### Computed band gaps for crystals of space group Cm

Calculations with SCAN in GPAW yield the band gaps of the 18 crystals of space group Cm in the table. Before these calculations, the structures were relaxed with r2SCAN. The column of mean atomic mass is derived from the formula rather than calculated.

```
crystal       mean atomic mass (u)  band gap (eV)
ScZn2Al3O8                   27.48           3.44
Zn2Al3GaO8                   29.24           2.86
Sc3Al2InN6                   32.31           2.62
Zn2Al3InO8                   32.47           2.73
CaMg2CdO4                    33.14           2.23
Si8Ge3C                      37.88           0.00
TaNbAl2O8                    37.98           4.20
ScTaNbAlO8                   39.48           3.86
AlGaInN3                     42.26           1.66
CoNi2PdSi8                   42.28           0.00
Al3As2P                      43.63           1.72
AlIn3N4                      53.43           0.67
CaMg2CdSe4                   64.62           2.41
Ga2SbAs2P                    73.67           0.00
Al4In2Sb3As3                 77.30           0.51
CsGeBr2Cl                    80.16           1.55
In6SbAs3P2                   91.45           0.00
ZrW3Si4Ge                    91.97           0.00
```

Si8Ge3C and TaNbAl2O8 have nearly the same mean atomic mass, 37.88 u and 37.98 u, but clearly different values of band gap, 0.00 eV and 4.20 eV. On the whole, the band gap falls as the mean atomic mass rises, though not in every case. An exception is CaMg2CdSe4: its mean atomic mass is higher than that of Si8Ge3C (64.62 u against 37.88 u), yet its band gap is larger (2.41 eV against 0.00 eV).